Below are 17 films with (100) faces. For each one, Quantum ESPRESSO calculations at the PBEsol level give the surface energy, minimum direct gap and ionisation energy shown.

```
crystal	crystal structure	film	surface energy (J/m²)	minimum direct gap (eV)	ionisation energy (eV)
BaSrTiO4(100)	I4mm	3.9 Å	0.747	3.005	4.1
La2Si3N4O3(100)	P-42_1m	11.7 Å	2.282	1.950	4.1
AlB2PN2(100)	Imm2	5.3 Å	0.832	0.654	4.4
Sc2GeTe2Se2(100)	Imm2	8.4 Å	0.322	0.553	4.6
AlIn4Sb5(100)	Imm2	6.9 Å	0.493	0.315	4.7
Al5As4P(100)	I-4	13.4 Å	1.389	0.522	4.8
In3AsN2(100)	Imm2	5.6 Å	0.903	0.773	5.0
In5As2P3(100)	I-4m2	8.4 Å	0.616	1.034	5.1
GaIn2P3(100)	I-4m2	6.1 Å	0.783	0.846	5.2
Cd3Hg2Te5(100)	I-4m2	4.6 Å	0.196	1.463	5.2
GaCu2BS4(100)	I-4	7.6 Å	1.126	1.234	5.4
GaInSe2(100)	Pmn2_1	6.0 Å	0.559	0.640	5.4
Al3As2P(100)	I-4m2	6.0 Å	0.919	0.508	5.4
SrCaTi2O6(100)	I-42m	5.4 Å	0.918	3.300	5.7
AlIn2Cu3O6(100)	C2/m	21.1 Å	1.785	0.206	5.7
TiSnO4(100)	I-4m2	5.8 Å	0.753	2.353	6.4
HfSnO4(100)	Cmmm	13.5 Å	1.028	1.574	7.5
```

The minimum direct gap goes up and down with no clear dependence on the ionisation energy. If you average the minimum direct gap over the 3 crystals that contain titanium, you get 2.886 eV. For the remaining crystals you get 0.877 eV.